**The band gap and density of crystals of space group I-42d compared**

In the table that follows, each of 12 crystals of space group I-42d is listed with its band gap and density, as calculated in the unnamed plane-wave code with r2SCAN+rVV10.

| crystal | band gap (eV) | density (g/cm³) |
|---|---|---|
| LiAlS2 | 3.930 | 2.080 |
| LiGaS2 | 3.635 | 2.966 |
| ScAlN2 | 3.113 | 3.386 |
| LiInS2 | 2.694 | 3.436 |
| MgCdTe2 | 2.117 | 4.790 |
| CuPN2 | 2.100 | 5.355 |
| MgSiAs2 | 1.447 | 3.619 |
| MgGeAs2 | 1.255 | 4.195 |
| GeSn2N4 | 1.015 | 6.559 |
| HgZnTe2 | 0.589 | 6.943 |
| AgInTe2 | 0.560 | 5.932 |
| InAgSe2 | 0.365 | 5.726 |

The band gap is largest for LiAlS2, at 3.930 eV, and smallest for InAgSe2, at 0.365 eV. Broadly speaking, the crystals with a higher density are those with a smaller band gap, though the link is a tendency rather than a rule.

MgCdTe2 and MgSiAs2 go against this tendency. MgCdTe2 has the higher density (4.790 g/cm³ against 3.619 g/cm³), yet its band gap is larger: 2.117 eV against 1.447 eV. Once more the tendency fails for CuPN2 and MgGeAs2. Of the two, CuPN2 shows the higher density, 5.355 g/cm³ against 4.195 g/cm³, but CuPN2's band gap of 2.100 eV is larger than the value of 1.255 eV obtained for MgGeAs2. Averaging the band gap over the 3 crystals that contain sulfur gives 3.420 eV, compared with 1.396 eV for the rest. Along LiAlS2 3.930 eV, LiGaS2 3.635 eV, LiInS2 2.694 eV, where only one element is exchanged for its heavier neighbour in the same group, the band gap goes down each time.